**Calculated work function, mean nearest-neighbour distance, surface energy and density of states near the Fermi level for films that contain scandium**

For 9 films that contain scandium, work function, mean nearest-neighbour distance, surface energy and density of states near the Fermi level as calculated with PBEsol using GPAW.

| crystal | crystal structure | film | work function (eV) | mean nearest-neighbour distance (Å) | surface energy (J/m²) | DOS within 0.2 eV of the Fermi level (states/eV per atom) |
|---|---|---|---|---|---|---|
| ScNbSiGe(010) | Pmc2_1 | 15.5 Å | 4.154 | 2.56 | 2.35 | 0.58 |
| Sc2Al(10-10) | P6_3/mmc | 8.4 Å | 3.679 | 2.83 | 1.58 | 1.00 |
| ScAg(110) | CsCl type | 9.6 Å | 3.669 | 2.83 | 1.28 | 1.06 |
| ScNbGa2(110) | P4/mmm | 8.2 Å | 3.832 | 2.81 | 1.40 | 0.77 |
| MgScGe2(010) | Amm2 | 4.0 Å | 4.243 | 2.63 | 1.27 | 0.78 |
| ScB2(11-20) | P6/mmm | 7.8 Å | 3.733 | 1.96 | 3.27 | 0.36 |
| ScN(110) | rock salt | 4.7 Å | 3.362 | 2.18 | 3.27 | 0.29 |
| ScTaGe4(110) | F222 | 8.8 Å | 4.197 | 2.57 | 1.60 | 0.56 |
| ScCoSn(110) | Fmmm | 4.6 Å | 3.757 | 2.42 | 1.16 | 0.81 |

On the whole, the higher the density of states near the Fermi level, the lower the surface energy. Sc2Al(10-10) and MgScGe2(010) go against this. Sc2Al(10-10) has the higher density of states near the Fermi level (1.00 states/eV per atom against 0.78 states/eV per atom) but a higher surface energy (1.58 J/m² against 1.27 J/m²). Of all entries, ScAg(110) has the highest density of states near the Fermi level and ScN(110) the lowest density of states near the Fermi level, with 1.06 states/eV per atom and 0.29 states/eV per atom.